**Maximum shift of a host atom and defect formation energy of gallium interstitials in crystals that contain arsenic**

We report the maximum shift of a host atom and defect formation energy of 8 gallium interstitials in crystals that contain arsenic, calculated at the MACE-MPA-0 level with MACE.

```
crystal,crystal structure,defect,max. shift of a host atom (Å),defect formation energy (eV)
Al2GaSb2As,Cm,"Ga interstitial, cell of 25 atoms",0.10,1.3
Ga3InSb2As2,Pm,"Ga interstitial, cell of 33 atoms",0.26,1.2
GaBSbAs,R3m,"Ga interstitial, cell of 29 atoms",2.48,1.5
Al5Ga3AsP7,R3m,"Ga interstitial, cell of 49 atoms",0.26,2.3
GaAs,zinc blende,"Ga interstitial, cell of 55 atoms",0.13,2.9
GaInAs2,Pm,"Ga interstitial, cell of 33 atoms",0.15,1.4
Ga3In2As5,Imm2,"Ga interstitial, cell of 31 atoms",0.27,1.8
Ga3Sb2As,P3m1,"Ga interstitial, cell of 25 atoms",0.20,1.4
```

At the two ends of the defect formation energy range sit the Ga interstitial in GaAs, with 2.9 eV, and the Ga interstitial in Ga3InSb2As2, with 1.2 eV. Across these crystals, the defect formation energy gives little guide to the maximum shift of a host atom. On average, the defect formation energy is 1.4 eV for the 4 crystals that contain antimony and 2.1 eV for the others.

Defect energies are for neutral defects, with atoms exchanged with the pure elements.